For 9 crystals of space group R3m I ran mBEEF calculations in VASP 6.6.1 to get the density and mean nearest-neighbour distance. The values are in the table. Mean atomic masses follow from the formulas alone.

| crystal | density (g/cm³) | mean nearest-neighbour distance (Å) | mean atomic mass (u) |
|---|---|---|---|
| Ba2AuN | 7.0 | 2.940 | 121.41 |
| AlGaBi2 | 6.7 | 2.749 | 128.67 |
| SnTe | 6.5 | 3.130 | 123.16 |
| CdTe | 5.6 | 2.841 | 120.00 |
| ZnCdSe2 | 5.3 | 2.514 | 83.93 |
| ZnAlSbS | 4.1 | 2.422 | 61.55 |
| GaAlP2 | 3.2 | 2.362 | 39.66 |
| ZnAlPS | 3.2 | 2.317 | 38.85 |
| Si7Sn | 3.0 | 2.369 | 39.41 |

As a rough rule, a larger mean nearest-neighbour distance comes with a higher mean atomic mass in these crystals. Ba2AuN and AlGaBi2 do not fit the trend: mean nearest-neighbour distance 2.940 Å against 2.749 Å, yet mean atomic mass 121.41 u against 128.67 u, so the mean atomic mass of Ba2AuN is lower. I get the smallest mean nearest-neighbour distance for ZnAlPS (2.317 Å) and the largest mean nearest-neighbour distance for SnTe (3.130 Å).